### Calculated values of maximum zone-centre phonon frequencies without LO shift for crystals of two elements

Calculations with PET-OMat-S in UPET 0.3.1 were carried out for 16 crystals of two elements. The resulting maximum zone-centre phonon frequencies without LO shift are summarized in the table. The column of mean atomic masses is given by the formula of each crystal rather than by the calculations.

```
crystal   structure  mean atomic mass (u)  max. phonon at Γ, no LO shift (cm⁻¹)
VB2          P6/mmm                  24.2                                 911.8
SiGe           Pmm2                  50.4                                 458.5
AlMo3          Immm                  78.7                                 351.1
FeSe2          Pnnm                  71.3                                 304.3
Fe7Pt          Cmmm                  73.2                                 289.1
Al2Ga     CdI2 type                  41.2                                 270.1
Co4Pd        I4/mmm                  68.4                                 243.7
LiPb      CsCl type                 107.1                                 241.3
Ni3Sn         Fm-3m                  73.7                                 230.0
Na2F      CdI2 type                  21.7                                 220.5
Ta3Au         Pm-3n                 185.0                                 219.6
NbMo           R-3m                  94.4                                 205.9
YPt3     Cu3Au type                 168.5                                 189.6
NbAu7         Im-3m                 184.0                                 152.1
GeSn          I-4m2                  95.7                                 134.5
CaHg      CsCl type                 120.3                                 122.5
```

The highest maximum zone-centre phonon frequency without LO shift in the table is found for VB2 (911.8 cm⁻¹), and the lowest maximum zone-centre phonon frequency without LO shift for CaHg (122.5 cm⁻¹). Crystals with a higher maximum zone-centre phonon frequency without LO shift tend to have a lower mean atomic mass. One deviation is seen for AlMo3 compared with Na2F: the maximum zone-centre phonon frequency without LO shift is higher for AlMo3 (351.1 cm⁻¹) than for Na2F (220.5 cm⁻¹), whereas the mean atomic mass of AlMo3 (78.7 u) is higher than that of Na2F (21.7 u). In the comparison of Ta3Au with GeSn, a similar deviation is observed. The higher maximum zone-centre phonon frequency without LO shift is found for Ta3Au, with 219.6 cm⁻¹ against 134.5 cm⁻¹, while the mean atomic mass of Ta3Au, 185.0 u, is higher than the 95.7 u calculated for GeSn. Nearly matching maximum zone-centre phonon frequencies without LO shift (220.5 cm⁻¹ and 219.6 cm⁻¹) are found for Na2F and Ta3Au, yet their mean atomic masses of 21.7 u and 185.0 u are clearly distinct.